**Computed Young's modulus, density, bulk modulus and elastic constant C44 of selected crystals that contain magnesium**

We calculated the Young's modulus, density, bulk modulus and elastic constant C44 of 8 crystals that contain magnesium with vdW-DF-C09, using SIESTA. The results are summarized in the table.

| crystal | Young's modulus (GPa) | density (g/cm³) | bulk modulus (GPa) | C44 (GPa) |
|---|---|---|---|---|
| Mg3P2 (P-3m1) | 82 | 2.278 | 63 | 35 |
| MgCl2 (CdI2 type) | 41 | 2.405 | 27 | 9 |
| LiMg2Zn (Heusler) | 93 | 2.844 | 51 | 63 |
| LiMg2Ag (Heusler) | 72 | 3.753 | 49 | 48 |
| MgGeN2 (R-3m) | 365 | 5.319 | 185 | 135 |
| MgAg (CsCl type) | 96 | 6.177 | 77 | 64 |
| MgAlAg2 (Heusler) | 99 | 6.561 | 92 | 69 |
| MgCdAg2 (Heusler) | 79 | 8.115 | 86 | 64 |

Crystals with a higher elastic constant C44 tend to have a higher density as well. One exception is MgGeN2. Its elastic constant C44 of 135 GPa is higher than the 64 GPa of MgCdAg2, but its density, 5.319 g/cm³, is lower than that of MgCdAg2, 8.115 g/cm³. The density ranges from 2.278 g/cm³ for Mg3P2 to 8.115 g/cm³ for MgCdAg2.